For 13 sulfur-doped crystals, distance to the site's neighbours and substitution energy were calculated with SevenNet-l3i5 in SevenNet. The table sums up what came out.

```
crystal       crystal structure                     defect  mean distance to neighbours (Å)  substitution energy (eV)
Ca2NCl                    P-3m1  S-doped, cell of 36 atoms                             2.70                     -1.47
SrMg2N2                   P-3m1  S-doped, cell of 30 atoms                             2.51                     -1.20
Ga3As2P                      Cm  S-doped, cell of 24 atoms                             2.51                     -0.32
CsO                        Immm  S-doped, cell of 32 atoms                             1.73                     -0.10
CuI                 zinc blende  S-doped, cell of 32 atoms                             2.21                      0.06
BaSrCa2N2Cl2                R3m  S-doped, cell of 32 atoms                             2.98                      0.86
Zr3HfCN3                    R3m  S-doped, cell of 32 atoms                             2.48                      1.38
Ge3N4                     I-43d  S-doped, cell of 28 atoms                             2.25                      1.74
Si4GeSnN8                    Pm  S-doped, cell of 28 atoms                             2.22                      2.43
Y3BiO3                     C2/m  S-doped, cell of 28 atoms                             2.71                      2.43
Ti2O                  CdI2 type  S-doped, cell of 27 atoms                             2.27                      3.36
La2BiO2                  I4/mmm  S-doped, cell of 25 atoms                             2.66                      3.58
SrF2                   fluorite  S-doped, cell of 24 atoms                             2.73                      6.62
```

Knowing the substitution energy of a crystal here tells you little about its distance to the site's neighbours.